This table reports calculated elastic constant C44 and mean nearest-neighbour distance for 10 crystals that contain niobium. The calculations used PBEsol in the unnamed code.

```
crystal      structure  C44 (GPa)  mean nearest-neighbour distance (Å)
ZrTiNb2N4         P4mm     107.08                                 2.15
Nb3P2C             R32     134.73                                 2.41
ZrNbMo2        Heusler      29.80                                 2.81
Nb3Te4          P6_3/m      61.73                                 2.79
NbCo6W           P-6m2     129.84                                 2.46
Ca3NbO4          Pm-3m      75.62                                 2.31
KNaNb2O6           R3m      16.29                                 2.05
TaNb2      cubic Laves      59.04                                 2.83
ZrNbSi2           R-3m     108.44                                 2.59
TaNb2N3            R32     240.87                                 2.21
```

In this set, mean nearest-neighbour distance and elastic constant C44 do not appear to be related in any clear way.